Collected here are the maximum gap near the Fermi level, change in volume per atom and distance to the site's neighbours of 17 copper-doped crystals. None of the values is taken from experiment, since each was obtained in an r2SCAN calculation with the unnamed plane-wave code.

\begin{tabular}{lrrrrr}
\hline
crystal & crystal structure & defect & max. gap near the Fermi level (eV) & change in volume (\%) & mean distance to neighbours (Å) \\
\hline
ZnAg2SiO4 & Pc & Cu-doped, cell of 32 atoms & 0.73 & -0.3 & 1.970 \\
GaN & wurtzite & Cu-doped, cell of 36 atoms & 1.53 & 0.1 & 1.981 \\
Mg2Zn5O7 & R3m & Cu-doped, cell of 42 atoms & 0.36 & -0.1 & 1.982 \\
La2MgMnO6 & R-3 & Cu-doped, cell of 40 atoms & 0.83 & 0.0 & 2.028 \\
ZnSiN2 & I-42d & Cu-doped, cell of 40 atoms & 2.60 & -0.2 & 2.032 \\
Mg2InSbN4 & Pmn2\_1 & Cu-doped, cell of 32 atoms & 0.39 & -0.4 & 2.055 \\
Ti2MnNiO6 & R3 & Cu-doped, cell of 40 atoms & 1.05 & -0.1 & 2.133 \\
ZnAg2SiS4 & Pc & Cu-doped, cell of 32 atoms & 2.00 & -0.7 & 2.293 \\
MgZn5S6 & Cm & Cu-doped, cell of 36 atoms & 2.49 & -0.5 & 2.300 \\
CdS & wurtzite & Cu-doped, cell of 36 atoms & 1.30 & -1.9 & 2.323 \\
ZnCdSeS & P3m1 & Cu-doped, cell of 36 atoms & 1.13 & -1.0 & 2.389 \\
LiTaO3 & R3c & Cu-doped, cell of 70 atoms & 1.88 & 0.5 & 2.396 \\
CdSe & wurtzite & Cu-doped, cell of 36 atoms & 0.87 & -1.8 & 2.436 \\
BaSi2 & Pnma & Cu-doped, cell of 24 atoms & 0.26 & -1.0 & 2.452 \\
CdAg2GeTe2Se2 & C2 & Cu-doped, cell of 32 atoms & 0.23 & -1.6 & 2.506 \\
CdTe & wurtzite & Cu-doped, cell of 36 atoms & 1.13 & -1.9 & 2.604 \\
Pb7Te2S5 & C2/m & Cu-doped, cell of 28 atoms & 0.81 & -1.4 & 2.817 \\
\hline
\end{tabular}

A general tendency emerges from the data, in that a smaller change in volume per atom is usually found in crystals with a larger distance to the site's neighbours. One pair that departs from this trend is Cu-doped LiTaO3 and Cu-doped ZnAg2SiO4. Although the distance to the site's neighbours of Cu-doped LiTaO3 is larger (2.396 Å compared with 1.970 Å), its change in volume per atom of 0.5 % is larger than the -0.3 % found for Cu-doped ZnAg2SiO4.